Crystals of space group R-3m: minimum direct gaps

This table covers 9 crystals of space group R-3m. It shows minimum direct gaps. These were computed with SCAN, using VASP 6.6.1. The crystal structures were relaxed beforehand with PBE. Note on the mass column: it is taken from the formula, not from the calculations.

| crystal | mean atomic mass (u) | minimum direct gap (eV) |
|---|---|---|
| InAgS2 | 71.7 | 0.342 |
| Pb2SeS | 131.4 | 0.680 |
| AgSbS2 | 73.4 | 1.032 |
| RhAgO2 | 60.7 | 1.228 |
| AgBiS2 | 95.2 | 1.370 |
| CuRhO2 | 49.6 | 1.629 |
| KBiO2 | 70.0 | 1.866 |
| TiSiO4 | 23.3 | 3.635 |
| Mg6ZnO7 | 23.1 | 3.959 |

Mg6ZnO7 has the largest minimum direct gap, at 3.959 eV. InAgS2 has the smallest, at 0.342 eV. Mean atomic mass and minimum direct gap tend to move in opposite directions. Where the mean atomic mass is higher, the minimum direct gap is usually smaller.

AgBiS2 and InAgS2 are one exception. The mean atomic mass of AgBiS2 is higher (95.2 u against 71.7 u). But its minimum direct gap is larger (1.370 eV against 0.342 eV). The mean minimum direct gap is 0.856 eV for the 4 crystals that contain sulfur, and 2.463 eV for the others.